### Table of elastic constant C33, Young's modulus, elastic constant C13 and elastic constant C12 for crystals that contain gallium

The table below lists the elastic constant C33, Young's modulus, elastic constant C13 and elastic constant C12 of 9 crystals that contain gallium. All values were calculated with PET-OMat-S in UPET.

```json
[
  {"crystal": "AlGa2N3 (P-3m1)", "C33 (GPa)": 507.1, "Young's modulus (GPa)": 358.62, "C13 (GPa)": 66.8, "C12 (GPa)": 112},
  {"crystal": "Sc3GaN4 (R-3m)", "C33 (GPa)": 394.7, "Young's modulus (GPa)": 256.16, "C13 (GPa)": 91.3, "C12 (GPa)": 125},
  {"crystal": "GaIn2N3 (P3m1)", "C33 (GPa)": 268.3, "Young's modulus (GPa)": 163.64, "C13 (GPa)": 70.5, "C12 (GPa)": 84},
  {"crystal": "Al2Ga2Ni7 (P-6m2)", "C33 (GPa)": 284.7, "Young's modulus (GPa)": 140.78, "C13 (GPa)": 71.1, "C12 (GPa)": 147},
  {"crystal": "Ga2AsP (P-4m2)", "C33 (GPa)": 106.6, "Young's modulus (GPa)": 104.70, "C13 (GPa)": 45.5, "C12 (GPa)": 21},
  {"crystal": "AlGa5As6 (R3)", "C33 (GPa)": 134.6, "Young's modulus (GPa)": 94.80, "C13 (GPa)": 23.6, "C12 (GPa)": 40},
  {"crystal": "YTiGa (P4/nmm)", "C33 (GPa)": 109.9, "Young's modulus (GPa)": 85.22, "C13 (GPa)": 44.7, "C12 (GPa)": 69},
  {"crystal": "LaMgGa (P-62m)", "C33 (GPa)": 84.3, "Young's modulus (GPa)": 75.75, "C13 (GPa)": 34.2, "C12 (GPa)": 28},
  {"crystal": "Ga3Ge2 (P4/mbm)", "C33 (GPa)": 54.1, "Young's modulus (GPa)": 46.07, "C13 (GPa)": 39.4, "C12 (GPa)": 54}
]
```

Among these crystals, AlGa2N3 reaches the highest Young's modulus. The crystal with the lowest Young's modulus is Ga3Ge2. The elastic constant C33 and the Young's modulus mostly rise together in this table. The tendency does not hold for Al2Ga2Ni7 and GaIn2N3. Although the elastic constant C33 is higher for Al2Ga2Ni7, at 284.7 GPa compared with 268.3 GPa, its Young's modulus of 140.78 GPa is lower than the 163.64 GPa of GaIn2N3.